Formation energies for a set of crystals of three elements

In the table below are the formation energies of 13 crystals of three elements. These values were not taken from elsewhere but calculated by us with PET-OMat-S in UPET 0.3.1. No calculation stands behind the mean atomic mass, which we obtained from the formula of each crystal.

\begin{tabular}{lrrr}
\hline
crystal & structure & formation energy (eV/atom) & mean atomic mass (u) \\
\hline
AlBN2 & Cm & -1.151 & 16.45 \\
NaLi5S6 & Amm2 & -0.889 & 20.84 \\
Al2GaAs3 & I-4m2 & -0.430 & 58.08 \\
HfSn2N4 & P2\_1/m & -0.356 & 67.42 \\
AlGaAg & R-3m & 0.012 & 68.19 \\
TiReSi & P-62m & -0.722 & 87.39 \\
CoPt3Si4 & Cmc2\_1 & -0.639 & 94.56 \\
NiPtGe2 & Pmc2\_1 & -0.376 & 99.76 \\
Fe2PdPt & Pmmm & -0.156 & 103.30 \\
Zr6BiSb & P-6m2 & -0.285 & 109.76 \\
In3Ag4Sn & Pmm2 & -0.024 & 111.83 \\
CoCuW4 & R-3m & 0.884 & 142.97 \\
CdHg4Te5 & I-4m2 & -0.219 & 155.28 \\
\hline
\end{tabular}

On the whole, crystals with a higher formation energy also tend to have a higher mean atomic mass, although the trend is not without exceptions. This tendency does not hold everywhere. AlGaAg has a higher formation energy than Zr6BiSb (0.012 eV/atom against -0.285 eV/atom), yet its mean atomic mass of 68.19 u is lower than the 109.76 u of Zr6BiSb. The highest formation energy in the table belongs to CoCuW4 (0.884 eV/atom), and the lowest to AlBN2 (-1.151 eV/atom).